The values in the table are computed ones: the minimum optical phonon frequency and formation energy of 18 crystals of space group P-3m1, from PBE runs in the unnamed plane-wave code.

```
crystal     min. optical phonon at Γ (cm⁻¹)  formation energy (eV/atom)
ZrMoN2                                169.7                       -0.81
YNbBe2Si2                             165.2                       -0.56
Ag3IBr2                                19.6                       -0.34
Zr3Al2W3C4                             51.8                       -0.44
Ti3CN2                                167.4                       -1.46
ScAlAg2O4                              45.1                       -2.05
YSc2N3                                143.4                       -1.78
HgSnPb4Te6                             13.0                       -0.31
Ti3Al2W3C4                             56.5                       -0.52
ZrTi2Pb3O9                           -129.9                       -2.33
HfTaN2                                117.3                       -1.05
ZnSnPb4Te6                            -27.6                       -0.33
Pb3Bi2                                 33.8                        0.03
Sc2O3                                 176.2                       -3.41
K2PtC2                                 51.9                       -0.16
La2YAl3O9                            -174.7                       -3.23
CuAg3Sn4                               46.1                        0.02
AuRhSn2                                75.6                       -0.33
```

For this set of crystals there is no obvious connection between the formation energy and the minimum optical phonon frequency. The minimum optical phonon frequency spans the range from -174.7 cm⁻¹ for La2YAl3O9 to 176.2 cm⁻¹ for Sc2O3. The 4 crystals that contain nitrogen have a mean minimum optical phonon frequency of 149.4 cm⁻¹, the others one of 28.8 cm⁻¹. A word on the phonon table for those new to it: negative frequencies are how imaginary ones are written, and any structure that has them is not stable in this form.